The table below lists the density of states near the Fermi level and net spin moment per atom of 11 single layers. All values were calculated with LDA in CP2K. The crystal structures had been relaxed with PBE+D3(BJ) before these calculations were run.

```
crystal    DOS within 0.2 eV of the Fermi level (states/eV per atom)  net moment per atom (μB)
YMoSe3                                                         0.937                       0.0
VClO                                                           0.854                       0.7
VBrO                                                           0.833                       0.7
ZrVTe2Se2                                                      0.596                       0.2
Fe2AsI                                                         0.590                       1.4
Mg3CuCl8                                                       0.563                       0.0
Fe2PBr                                                         0.554                       1.3
Mn4TeSe3                                                       0.515                       0.7
VSnSe2S2                                                       0.458                       0.1
Ni2PBr2Cl                                                      0.437                       0.2
MnInBiTe4                                                      0.260                       0.7
```

In this table, the net spin moment per atom and the density of states near the Fermi level show no clear relation to each other. Averaged over the 3 crystals that contain tellurium, the density of states near the Fermi level is 0.457 states/eV per atom, compared with 0.653 states/eV per atom for the rest.